Calculations with PBE+U in VASP 6.6.1 were performed for 8 crystals of space group Imma that contain silicon, and the resulting lattice parameter a and net spin moment per atom are collected in the table below. It should be noted that the mean atomic mass is taken from the formula rather than from the calculations.

| crystal | mean atomic mass (u) | a (Å) | net moment per atom (μB) |
|---|---|---|---|
| FeCo3Si2O8 | 29.77 | 5.81 | 0.07 |
| Mn3NiSi2O8 | 29.12 | 5.88 | 0.21 |
| GdNi3Si2 | 64.92 | 6.76 | 1.22 |
| EuCo3Si2 | 64.15 | 6.79 | 1.08 |
| GdCo3Si2 | 65.04 | 6.87 | 1.17 |
| Eu3Pd5Si | 112.90 | 7.68 | 2.39 |
| EuTl2RhSi2 | 119.97 | 8.23 | 1.23 |
| GdAg3Si2 | 89.50 | 8.43 | 1.25 |

Of the crystals listed, Eu3Pd5Si has the largest net spin moment per atom, at 2.39 μB, and FeCo3Si2O8 the smallest, at 0.07 μB. A higher mean atomic mass tends to go with a larger net spin moment per atom in this table. FeCo3Si2O8 and Mn3NiSi2O8 run against this tendency. Although FeCo3Si2O8 has the higher mean atomic mass (29.77 u, compared with 29.12 u for Mn3NiSi2O8), its net spin moment per atom of 0.07 μB is smaller than the 0.21 μB of Mn3NiSi2O8. For the 3 crystals that contain europium, the mean net spin moment per atom is 1.57 μB. For the remaining crystals it is 0.78 μB.